### Computed gap between filled and empty levels and maximum atomic spin moment of selected point defects in crystals that contain titanium

The following values of the gap between filled and empty levels and maximum atomic spin moment refer to 15 point defects in crystals that contain titanium and were obtained from r2SCAN calculations performed with the unnamed code.

```
crystal    crystal structure                                             defect  gap between filled and empty levels (eV)  max. spin moment of an atom (μB)
MgTiO3                     –                  As-doped, sheet, cell of 30 atoms                                     1.522                             0.382
TiO2                  P3_121                          P-doped, cell of 27 atoms                                     1.351                             0.408
PbTiO3                  P4mm                          V-doped, cell of 40 atoms                                     1.239                             0.751
MgTi2O5                 Cmcm                          V-doped, cell of 48 atoms                                     1.205                             0.774
Ba2ZrTiO6               Pmm2                          V-doped, cell of 40 atoms                                     0.915                             0.747
ZrHf2TiO8                I-4                       Ti vacancy, cell of 47 atoms                                     0.840                             0.751
NaTi2BiO6                 R3                       Bi vacancy, cell of 39 atoms                                     0.376                             0.198
CaTiGeO5                C2/c                         Cl-doped, cell of 32 atoms                                     0.085                             0.413
SrTiO3                I4/mcm                          K-doped, cell of 40 atoms                                     0.022                             0.395
TiPtGe          half-Heusler                Ti-on-Pt antisite, cell of 48 atoms                                     0.000                             1.102
Mg2TiGeO6                 R3  Ti-on-Mg antisite (site 2 of 2), cell of 40 atoms                                     0.000                             0.667
Zr3TiO8                P-43m                                            3.12% N                                     0.000                             0.492
La2Ti2O7               Fd-3m                  Li interstitial, cell of 45 atoms                                     0.000                             0.382
Mg4HfTiO8               C2/m  Ti-on-Mg antisite (4-fold site), cell of 28 atoms                                     0.000                             0.585
Y2Ti2O7                Fd-3m                       Ti vacancy, cell of 43 atoms                                     0.000                             0.861
```

Of all entries, the maximum atomic spin moment is largest for the Ti-on-Pt antisite in TiPtGe and smallest for the Bi vacancy in NaTi2BiO6, the values being 1.102 μB and 0.198 μB respectively. For this set of crystals, knowing the maximum atomic spin moment gives little indication of the gap between filled and empty levels.